For 12 crystals of three elements we calculated the effective electron mass, refractive index and band gap with EV93 in VASP 6.6.1, and the table collects those values. One thing to keep in mind: the structures were relaxed beforehand with a different method, r2SCAN.

\begin{tabular}{lrrrr}
\hline
crystal & structure & electron mass (mₑ) & long-wavelength refractive index & band gap (eV) \\
\hline
Al2GeSe & I-42d & 0.40 & 3.095 & 1.6 \\
WSe3O12 & R-3 & 0.57 & 2.642 & 1.3 \\
In2TeS4 & I4/m & 0.37 & 2.580 & 1.9 \\
MgGa2Se4 & I-42m & 0.20 & 2.424 & 1.8 \\
MgAl2Se4 & I-42m & 0.24 & 2.236 & 2.7 \\
LaCuO2 & P6\_3/mmc & 1.02 & 2.157 & 2.7 \\
LiGaS2 & I-42d & 0.50 & 2.111 & 3.7 \\
LiYS2 & I-42d & 0.95 & 1.991 & 3.4 \\
LiAlS2 & I-42d & 0.47 & 1.991 & 4.3 \\
Ca3Ta2O8 & R-3m & 0.50 & 1.861 & 4.9 \\
Sr3Ta2O8 & R-3m & 0.47 & 1.839 & 5.0 \\
Ca4Cl5F3 & Pm & 1.26 & 1.683 & 5.4 \\
\hline
\end{tabular}

There's a tendency here in the other direction. Where the band gap is larger, the refractive index is usually lower. Not every crystal fits, though. Al2GeSe has a band gap of 1.6 eV against 1.3 eV for WSe3O12, but its refractive index, at 3.095, is higher than the 2.642 of WSe3O12. The 4 crystals that contain selenium have a mean refractive index of 2.599, and the rest have one of 2.027. Among these crystals, Al2GeSe has the highest refractive index, 3.095, while Ca4Cl5F3 has the lowest, 1.683.